The table below lists the change in volume per atom and substitution energy of 10 zinc-doped crystals that contain copper, all calculated with PET-OMat-S in UPET 0.3.1.

| crystal | crystal structure | defect | change in volume (%) | substitution energy (eV) |
|---|---|---|---|---|
| InCuSe2 | I-42d | Zn-doped, cell of 32 atoms | −1.78 | −0.1 |
| V3Cu2 | I4/mmm | Zn-doped, cell of 25 atoms | 0.65 | −0.1 |
| CuRh2Si | Heusler | Zn-doped, cell of 32 atoms | 0.35 | −0.6 |
| Ga3CoCu | P3m1 | Zn-doped, cell of 30 atoms | 2.12 | 1.1 |
| Ti2CuS4 | spinel | Zn-doped, cell of 28 atoms | 1.24 | −0.3 |
| NaCu2 | cubic Laves | Zn-doped, cell of 24 atoms | 1.30 | −0.3 |
| CuAu | P4/mmm | Zn-doped, cell of 32 atoms | 0.51 | −0.3 |
| CuCSN | P6_3mc | Zn-doped, cell of 32 atoms | 0.94 | −0.2 |
| Cu3Sn | P6_3/mmc | Zn-doped, cell of 24 atoms | −2.55 | −0.1 |
| Al5Cu3Ru2 | P4/mmm | Zn-doped, cell of 40 atoms | 0.25 | 1.6 |

In this table, change in volume per atom and substitution energy do not appear to be related in any clear way. Defect energies are given for neutral defects, with atoms exchanged with the pure elements.